Below are the electron affinity and minimum direct gap for 17 films that contain oxygen. I obtained every value from PBE+D3(BJ) calculations run in SIESTA 5.4.2. For the structures I used geometries previously relaxed with PBEsol.

| crystal | crystal structure | film | electron affinity (eV) | minimum direct gap (eV) |
|---|---|---|---|---|
| SiO2(001) | P4_12_12 | 21.1 Å | 4.053 | 4.06 |
| LiAlO2(11-20) | R-3m | 11.2 Å | 2.147 | 3.68 |
| SiGeN2O(100) | P2_1 | 14.4 Å | 3.750 | 3.10 |
| Si3GeO8(010) | Immm | 9.0 Å | 4.767 | 2.95 |
| La2S2O(010) | Pnma | 4.1 Å | 2.404 | 2.65 |
| Ba2CaB2O6(100) | C2/m | 4.2 Å | 0.665 | 2.53 |
| MgZnO2(11-20) | R3m | 8.1 Å | 3.128 | 2.19 |
| ZnSnO3(001) | C2/m | 5.9 Å | 5.337 | 2.10 |
| Bi2SeO2(101) | I4/mmm | 3.7 Å | 3.307 | 1.92 |
| SnO2(0001) | P3_121 | 8.3 Å | 5.444 | 1.86 |
| MgZn2CdO4(010) | Cm | 6.6 Å | 4.176 | 1.60 |
| GaInO3(10-10) | P6_3/mmc | 5.8 Å | 4.831 | 1.40 |
| AlInCu2O4(10-10) | P-3m1 | 13.3 Å | 4.387 | 0.85 |
| ZnSb2O6(001) | P4_2/mnm | 9.3 Å | 6.275 | 0.82 |
| GeSnO4(100) | Cmmm | 12.9 Å | 7.114 | 0.73 |
| CdO(10-10) | wurtzite | 9.4 Å | 5.127 | 0.47 |
| MgSn2O5(001) | Cmcm | 5.1 Å | 5.516 | 0.25 |

Broadly, a crystal with a larger minimum direct gap has a smaller electron affinity in these results. The trend does not hold for SiO2(001) and Ba2CaB2O6(100). Although the minimum direct gap of SiO2(001) is larger (4.06 eV compared with 2.53 eV), its electron affinity of 4.053 eV is larger than the 0.665 eV of Ba2CaB2O6(100).